This table summarises the effective hole mass, density and effective electron mass of 7 crystals of space group R3m that contain tellurium. Each value comes from a PBE calculation run in VASP 6.6.1.

| crystal | hole mass (mₑ) | density (g/cm³) | electron mass (mₑ) |
|---|---|---|---|
| Mg3ZnTe3Se | 0.32 | 3.978 | 0.15 |
| Mg6HgTe7 | 0.25 | 4.225 | 0.12 |
| Mg2Zn3Cd2Te7 | 0.25 | 4.919 | 0.09 |
| Zn5Te3Se2 | 0.19 | 5.309 | 0.08 |
| Zn7Te5Se2 | 0.21 | 5.345 | 0.08 |
| Zn7CdTe8 | 0.28 | 5.445 | 0.07 |
| Zn6HgTe7 | 0.18 | 5.779 | 0.05 |

On the whole, the density tends to fall as the effective electron mass rises. Of the crystals listed, Zn6HgTe7 has the highest density (5.779 g/cm³) and Mg3ZnTe3Se the lowest (3.978 g/cm³).